The table that follows gives calculated values of band gap and elastic constant C12 for 17 crystals that contain sulfur. All calculations were run in the unnamed code with PBE.

| crystal | band gap (eV) | C12 (GPa) |
|---|---|---|
| ZrSO (P2_13) | 2.462 | 97 |
| MgZn2S3 (P3m1) | 2.231 | 45 |
| MgCdS2 (P3m1) | 1.920 | 45 |
| Be3CdTe2S2 (R3m) | 1.380 | 40 |
| MgCd2Se2S (I-4m2) | 1.274 | 27 |
| Be2CdHgS4 (P3m1) | 1.125 | 42 |
| ZrAs2S6 (P4_2/m) | 0.829 | 1 |
| Zn3HgSeS3 (P3m1) | 0.744 | 44 |
| Pb3Te2S (P-3m1) | 0.662 | 23 |
| Cr2CdS4 (spinel) | 0.503 | 68 |
| PbS (rock salt) | 0.492 | 17 |
| InAgS2 (I-42d) | 0.328 | 46 |
| Eu2TeS (P4/mmm) | 0.000 | 36 |
| Sn2SeS (P4/mmm) | 0.000 | 50 |
| Ni3SnPbS2 (R-3m) | 0.000 | 53 |
| WSO6 (P4/mmm) | 0.000 | 25 |
| OsS2 (Pa-3) | 0.000 | 66 |

No clear relation between elastic constant C12 and band gap emerges from this table. Averaged over the 3 crystals that contain magnesium, the band gap is 1.808 eV, whereas the others average 0.609 eV.